## Volume per atom and density of crystals of space group P6/mmm that contain iodine, computed values

Listed here are 11 crystals of space group P6/mmm that contain iodine together with their volume per atom and density, which were computed with PBE using VASP 6.6.1.

| crystal | volume per atom (Å³) | density (g/cm³) |
|---|---|---|
| Cs5I2 | 97.3 | 2.2 |
| InAg2I3 | 57.4 | 3.4 |
| KPrI4 | 52.4 | 3.6 |
| KI6 | 49.1 | 3.9 |
| Ca2SeI2 | 47.4 | 2.9 |
| TmI4 | 43.6 | 5.2 |
| SbTe2I | 41.0 | 5.1 |
| Hg2SbI | 39.6 | 6.8 |
| Ta3I2 | 38.4 | 6.9 |
| CrI | 35.7 | 4.2 |
| Rh2I | 18.3 | 10.0 |

There is a general tendency for the density to be lower in crystals whose volume per atom is larger. KPrI4 and Ca2SeI2 go against this: KPrI4 has the larger volume per atom of the two (52.4 Å³ against 47.4 Å³), yet its density is higher (3.6 g/cm³ against 2.9 g/cm³). The atoms of KPrI4 are heavier on average than those of Ca2SeI2, 114.6 u compared with 82.6 u, and this is why KPrI4 is the denser crystal although its volume per atom is larger. Density is simply mean atomic mass divided by volume per atom. A further exception concerns TmI4 and CrI: TmI4 has the larger volume per atom of the two, 43.6 Å³ against 35.7 Å³, yet its density is higher than that of CrI, with 5.2 g/cm³ compared with 4.2 g/cm³. The higher density of TmI4 compared with CrI, despite its larger volume per atom, follows from its heavier atoms: the mean atomic mass is 135.3 u for TmI4 and 89.4 u for CrI. Since density is mean atomic mass over volume per atom, the heavier atoms outweigh the extra room they take up. Of all the crystals in the table, Rh2I shows the highest density (10.0 g/cm³) and Cs5I2 the lowest (2.2 g/cm³).